This table lists the mean nearest-neighbour distance and density of states near the Fermi level of 9 crystals that contain phosphorus, which I calculated with LDA in VASP.

```
crystal    structure  mean nearest-neighbour distance (Å)  DOS within 0.2 eV of the Fermi level (states/eV per atom)
CoP        rock salt                                 2.27                                                        0.9
LiFeP         P4/nmm                                 2.30                                                        0.5
BiP6            C2/m                                 2.35                                                        0.4
TaCrWP3         P3m1                                 2.38                                                        0.6
TiP         P6_3/mmc                                 2.42                                                        0.3
Nb2AsP          Imm2                                 2.53                                                        0.2
TaNbAsP         Imm2                                 2.53                                                        0.1
ZrP         P6_3/mmc                                 2.58                                                        0.3
Cd3BiAs2P      P-6m2                                 2.59                                                        0.2
```

In this table Cd3BiAs2P reaches the largest mean nearest-neighbour distance, 2.59 Å, while CoP has the smallest mean nearest-neighbour distance, 2.27 Å. I see a tendency for crystals with a higher density of states near the Fermi level to have a smaller mean nearest-neighbour distance, with some exceptions. ZrP has a higher density of states near the Fermi level than Nb2AsP (0.3 states/eV per atom against 0.2 states/eV per atom), yet its mean nearest-neighbour distance is larger (2.58 Å against 2.53 Å).